Calculated mean nearest-neighbour distance, band gap, maximum zone-centre phonon frequency without LO shift and density across crystals of space group Cmc2_1 that contain nitrogen

We run the unnamed code with r2SCAN on 11 crystals of space group Cmc2_1 that contain nitrogen and report their calculated mean nearest-neighbour distance, band gap, maximum zone-centre phonon frequency without LO shift and density in the table.

```
crystal	mean nearest-neighbour distance (Å)	band gap (eV)	max. phonon at Γ, no LO shift (cm⁻¹)	density (g/cm³)
Si2N2O	1.663	5.6	1081.8	2.804
Li2PNO2	1.696	6.5	1108.8	2.645
Zn2PN3	1.756	3.1	991.4	5.400
Mg2PN3	1.780	4.3	1003.0	3.122
Sc3BN4	1.863	1.1	1046.6	3.645
VZn2N3	1.864	1.5	834.9	5.403
TaZn2N3	1.958	2.7	845.4	7.780
Mg2SbN3	2.006	2.0	741.0	4.354
Ga3PN2	2.031	2.3	617.6	5.358
Ga3AsN2	2.050	1.8	606.0	6.010
Ga3SbN2	2.098	1.0	580.9	6.357
```

- Crystals with a larger mean nearest-neighbour distance mostly have a smaller band gap.
- One exception involves Ga3PN2 and Sc3BN4. The mean nearest-neighbour distance of Ga3PN2 is larger (2.031 Å against 1.863 Å), but its band gap is larger (2.3 eV against 1.1 eV).
- Along the series Ga3PN2 2.3 eV, Ga3AsN2 1.8 eV, Ga3SbN2 1.0 eV, the band gap falls at each step down the group.